In this exercise we look at 12 crystals with the Heusler structure. For each one, the elastic constant C44, Young's modulus, elastic constant C11 and mean nearest-neighbour distance were calculated with PET-OMat-S, using UPET.

| crystal | C44 (GPa) | Young's modulus (GPa) | C11 (GPa) | mean nearest-neighbour distance (Å) |
|---|---|---|---|---|
| TiTaRu2 | 83 | 200 | 308.71 | 2.7081 |
| AlGaRu2 | 115 | 238 | 284.90 | 2.6119 |
| TiCo2Sn | 100 | 227 | 260.25 | 2.6347 |
| TaCo2Ag | 102 | 150 | 222.11 | 2.6130 |
| NbCo2Ag | 93 | 138 | 209.52 | 2.6193 |
| Ti2AlMo | 58 | 126 | 191.87 | 2.7508 |
| LiNi2Si | 112 | 156 | 182.22 | 2.3931 |
| LiAl2Ir | 107 | 158 | 169.32 | 2.6140 |
| MgNi2Sn | 77 | 122 | 141.00 | 2.6696 |
| LiMgPd2 | 49 | 92 | 112.00 | 2.6824 |
| MgCdAg2 | 46 | 58 | 75.76 | 2.9095 |
| Ac2ZnHg | 22 | 40 | 51.47 | 3.4541 |

Reading down the mean nearest-neighbour distance column, Ac2ZnHg has the largest value at 3.4541 Å, and LiNi2Si has the smallest at 2.3931 Å. In most rows, the elastic constant C44 is lower when the mean nearest-neighbour distance is larger. This is a tendency rather than a strict rule. An exception appears with TiTaRu2 and MgNi2Sn. Although TiTaRu2 has the larger mean nearest-neighbour distance (2.7081 Å against 2.6696 Å), its elastic constant C44 of 83 GPa is higher than the 77 GPa of MgNi2Sn.